Calculated formation energy and maximum zone-centre phonon frequency without LO shift of crystals of space group P-6m2 that contain tin

Calculations with MACE-MPA-0 in MACE supply the formation energy and maximum zone-centre phonon frequency without LO shift of 13 crystals of space group P-6m2 that contain tin, and these values make up the table below.

| crystal | formation energy (eV/atom) | max. phonon at Γ, no LO shift (cm⁻¹) |
|---|---|---|
| BaSrSn2S6 | -0.968 | 328.1 |
| In2AuSn | -0.046 | 113.1 |
| Al2CdSnO6 | -1.739 | 705.5 |
| ZnAl2SnO6 | -1.947 | 803.7 |
| Ba2Sn2Te3Se3 | -0.830 | 172.5 |
| Na2GeSnO4 | -1.421 | 545.3 |
| Ni3Ag3Sn2 | 0.058 | 184.7 |
| AuPd2Sn | -0.202 | 179.2 |
| Ni3Cu3Sn2 | -0.096 | 211.8 |
| Ga2CdSnO6 | -1.358 | 642.3 |
| Ni3Au3Sn2 | 0.011 | 177.9 |
| Ag2SnPbO4 | -0.797 | 546.0 |
| Ru4GeSn | 0.178 | 259.4 |

- The formation energy and the maximum zone-centre phonon frequency without LO shift tend to move in opposite directions: where the formation energy is higher, the maximum zone-centre phonon frequency without LO shift is mostly lower.
- The tendency does not hold in every case. Compare Ru4GeSn and Ba2Sn2Te3Se3: the former has the higher formation energy (0.178 eV/atom against -0.830 eV/atom), but its maximum zone-centre phonon frequency without LO shift is higher (259.4 cm⁻¹ against 172.5 cm⁻¹).
- Of the crystals in the table, ZnAl2SnO6 has the highest maximum zone-centre phonon frequency without LO shift, at 803.7 cm⁻¹, and In2AuSn the lowest, at 113.1 cm⁻¹.
- The mean maximum zone-centre phonon frequency without LO shift is 648.6 cm⁻¹ among the 5 crystals that contain oxygen and 203.3 cm⁻¹ among the rest.